Table of band gaps for crystals of space group C2/c

The table lists the band gaps of 16 crystals of space group C2/c, as calculated with LDA in VASP. The crystal structures were relaxed with r2SCAN before these calculations. Mean atomic masses are taken from the chemical formula and are not results of the calculations.

```
crystal    band gap (eV)  mean atomic mass (u)
Sr2ZnPd2           0.000                    91
SiGe               0.000                    50
Sr2MgPd2           0.000                    82
Ta2Se5             0.000                   108
Ta2S5              0.335                    75
Sr3Si2Sb4          0.460                    90
InCuW2O8           0.728                    56
GaCuW2O8           0.813                    52
VAg3O4             0.816                    55
BiO2               1.274                    80
SbO2               2.236                    51
Ge2SnO6            2.288                    40
Ta2O5              3.059                    63
Al2Ge2O7           3.568                    28
Y2Ge2O7            3.894                    40
Sc2Ge2O7           4.281                    32
```

- For Ta2O5 3.059 eV, Ta2S5 0.335 eV, Ta2Se5 0.000 eV, differing only in one element taken down a group, each step lowers the band gap.
- The band gap mostly decreases as the mean atomic mass increases.
- BiO2 does not follow this tendency. Compared with SiGe, it has the higher mean atomic mass (80 u against 50 u), but the larger band gap (1.274 eV against 0.000 eV).
- SiGe and SbO2 have nearly the same mean atomic mass (50 u and 51 u), but their band gap differs clearly (0.000 eV and 2.236 eV).
- A mean band gap of 2.296 eV is found for the 10 crystals that contain oxygen, compared with 0.133 eV for the rest.

It should be kept in mind that LDA usually gives band gaps below the measured values.